Below are formation energy and density of states near the Fermi level of 11 crystals that contain niobium, all computed with r2SCAN in VASP.

```json
[
  {"crystal": "Nb5Ge2SnC2", "structure": "R3m", "formation energy (eV/atom)": 0.199, "DOS within 0.2 eV of the Fermi level (states/eV per atom)": 0.72},
  {"crystal": "TiNbCu6", "structure": "Pmm2", "formation energy (eV/atom)": -0.003, "DOS within 0.2 eV of the Fermi level (states/eV per atom)": 0.48},
  {"crystal": "Nb3Mo4", "structure": "C2/m", "formation energy (eV/atom)": -0.125, "DOS within 0.2 eV of the Fermi level (states/eV per atom)": 0.50},
  {"crystal": "NbPtIrMo5", "structure": "Pmm2", "formation energy (eV/atom)": -0.166, "DOS within 0.2 eV of the Fermi level (states/eV per atom)": 1.12},
  {"crystal": "Nb2Ni", "structure": "I4/mcm", "formation energy (eV/atom)": -0.169, "DOS within 0.2 eV of the Fermi level (states/eV per atom)": 1.11},
  {"crystal": "NbVB", "structure": "P3m1", "formation energy (eV/atom)": -0.246, "DOS within 0.2 eV of the Fermi level (states/eV per atom)": 0.69},
  {"crystal": "TaNbC2", "structure": "Pmm2", "formation energy (eV/atom)": -0.274, "DOS within 0.2 eV of the Fermi level (states/eV per atom)": 0.79},
  {"crystal": "TiTa3Nb2C3", "structure": "Cm", "formation energy (eV/atom)": -0.700, "DOS within 0.2 eV of the Fermi level (states/eV per atom)": 0.35},
  {"crystal": "TiNbAl2Ru4", "structure": "P4/mmm", "formation energy (eV/atom)": -0.809, "DOS within 0.2 eV of the Fermi level (states/eV per atom)": 0.61},
  {"crystal": "NbMoS4", "structure": "Cmmm", "formation energy (eV/atom)": -0.811, "DOS within 0.2 eV of the Fermi level (states/eV per atom)": 0.64},
  {"crystal": "Hf2NbMoN4", "structure": "I-4m2", "formation energy (eV/atom)": -1.360, "DOS within 0.2 eV of the Fermi level (states/eV per atom)": 0.52}
]
```

- The highest density of states near the Fermi level belongs to NbPtIrMo5 (1.12 states/eV per atom), the lowest to TiTa3Nb2C3 (0.35 states/eV per atom).
- In this table, formation energy and density of states near the Fermi level show no clear relation.
- Averaged over the 3 crystals that contain titanium, the density of states near the Fermi level is 0.48 states/eV per atom. Over the remaining crystals it is 0.76 states/eV per atom.

Calculations of this kind leave open whether all these crystals can be made. Some of them exist only on paper.